The table below lists the electron affinity and ionisation energy of 12 sheets that contain sulfur. All values were calculated with LDA in GPAW 26.7.0. We did not relax the structures again. They had already been relaxed with PBE+D3(BJ).

\begin{tabular}{lrrr}
\hline
crystal & form & electron affinity (eV) & ionisation energy (eV) \\
\hline
PtSnS4 & single layer & 5.153 & 6.25 \\
ZrHfSe2S2 & 2 layers & 5.592 & 5.95 \\
PtS2 & parallel, S over Pt & 5.014 & 6.09 \\
Hf3Se2S4 & 2 layers & 5.497 & 6.02 \\
SnP2S6 & 2 layers & 5.293 & 6.37 \\
In2SeS & single layer & 4.095 & 5.81 \\
Au2WS4 & 3 layers & 4.548 & 5.29 \\
Hf2TiSnS8 & 2 layers & 6.230 & 6.49 \\
Sb2TeSeS & single layer & 4.831 & 5.68 \\
W2Se3S & 2 layers & 4.243 & 5.50 \\
PtSeS & 2 layers & 4.979 & 5.38 \\
WMoS4 & 2 layers & 4.455 & 5.59 \\
\hline
\end{tabular}

In most cases, a higher ionisation energy goes together with a larger electron affinity. The trend does not hold for In2SeS and PtSeS. Although In2SeS has the higher ionisation energy of the two (5.81 eV against 5.38 eV), its electron affinity is smaller than that of PtSeS (4.095 eV against 4.979 eV). If the table is split into the 3 crystals that contain tin and the others, the mean ionisation energy is 6.37 eV for the first group and 5.70 eV for the second.